For 14 crystals that contain tin, the minimum optical phonon frequency, elastic constant C12 and estimated Vickers hardness were computed with PBEsol using VASP, and the results are given in the table.

```
crystal,structure,min. optical phonon at Γ (cm⁻¹),C12 (GPa),estimated Vickers hardness (GPa)
GeSn,P-3m1,26.84,37.39,3.19
Si3Sn5,P-43m,48.15,39.40,4.69
Ge2Sn,I4_1/amd,48.75,24.80,5.00
SiGeSn2,P-4m2,57.99,22.54,5.15
Ge5Sn,I-4m2,56.63,26.53,5.84
Sn3N4,I-43d,72.35,65.51,5.96
Si5Sn3,P-43m,65.05,48.03,6.34
Si5GeSn2,P-42m,68.01,49.95,6.93
Si4GeSn,I-4m2,75.88,27.52,7.59
Si7Ge8Sn,P-4m2,41.27,23.94,7.97
Ge5SnN8,I-4,103.94,141.60,12.70
GeSn5N8,F-43m,93.27,131.19,16.22
GeSn2N4,R3m,96.51,112.33,16.53
Si5SnN8,F-43m,220.76,199.16,27.99
```

Crystals with a higher minimum optical phonon frequency generally have a higher estimated Vickers hardness as well. The tendency does not hold for SiGeSn2 and Si7Ge8Sn: SiGeSn2 has the higher minimum optical phonon frequency of the two, 57.99 cm⁻¹ against 41.27 cm⁻¹, but its estimated Vickers hardness, 5.15 GPa, is lower than that of Si7Ge8Sn, 7.97 GPa.